# Calculated density, formation energy and volume per atom for crystals of space group Pm

With PBE in VASP, we calculate the density, formation energy and volume per atom of 10 crystals of space group Pm and list them below.

| crystal | density (g/cm³) | formation energy (eV/atom) | volume per atom (Å³) |
|---|---|---|---|
| Zr3TiNb2N6 | 7.2 | -1.496 | 11.294 |
| Zr2Hf4C3N3 | 11.0 | -1.425 | 12.297 |
| TaNb2CN2 | 9.6 | -0.895 | 11.777 |
| TaNbAsP | 9.4 | -0.801 | 16.785 |
| CoNi2IrSi4 | 7.8 | -0.557 | 12.760 |
| PtIr3SiGe3 | 13.3 | -0.456 | 15.827 |
| Al5GaSb2As3P | 3.9 | -0.346 | 25.163 |
| Ga2In2SbP3 | 4.7 | -0.187 | 25.673 |
| Sn2BiSb3Te8 | 6.6 | -0.064 | 32.812 |
| GeSnBiSb3Te8 | 6.6 | -0.028 | 32.124 |

The formation energy and the volume per atom mostly go up together in this table. Compare TaNb2CN2 and Zr2Hf4C3N3. The formation energy of TaNb2CN2 is higher, -0.895 eV/atom against -1.425 eV/atom, but its volume per atom is smaller: 11.777 Å³ against 12.297 Å³. The formation energy ranges from -1.496 eV/atom for Zr3TiNb2N6 to -0.028 eV/atom for GeSnBiSb3Te8.

Keep in mind that calculations like these do not reveal whether the crystals can all be made. Some of them exist only on paper.